# Table of density of states near the Fermi level and mean nearest-neighbour distance for crystals of space group R-3m

The table lists density of states near the Fermi level and mean nearest-neighbour distance for 16 crystals of space group R-3m. All values were calculated at the revPBE level with SIESTA 5.4.2.

| crystal | DOS within 0.2 eV of the Fermi level (states/eV per atom) | mean nearest-neighbour distance (Å) |
|---|---|---|
| NiPt | 1.5 | 2.66 |
| PtRh | 1.8 | 2.77 |
| FeRuSi4 | 0.6 | 2.36 |
| SrHfP2 | 0.1 | 2.78 |
| ZrWN2 | 0.5 | 2.23 |
| NiRuSi4 | 0.4 | 2.39 |
| CoRuSi4 | 0.3 | 2.34 |
| LiY3Zn2Pd2 | 1.0 | 2.79 |
| CuPt | 0.4 | 2.70 |
| Ca2N | 0.3 | 2.44 |
| NiSn | 0.8 | 2.70 |
| AlNi | 0.4 | 2.52 |
| ScTaC2 | 0.1 | 2.26 |
| SrAg4As2 | 0.1 | 2.83 |
| CaSi2 | 0.2 | 2.66 |
| Zr2Nb2MoC5 | 0.3 | 2.27 |

Of all entries, SrAg4As2 has the largest mean nearest-neighbour distance, 2.83 Å. ZrWN2 has the smallest one, 2.23 Å. In these crystals, mean nearest-neighbour distance and density of states near the Fermi level do not appear to be related in any clear way. The mean nearest-neighbour distance of SrHfP2 (2.78 Å) is close to that of LiY3Zn2Pd2 (2.79 Å). The density of states near the Fermi level, however, is 0.1 states/eV per atom for SrHfP2 and 1.0 states/eV per atom for LiY3Zn2Pd2.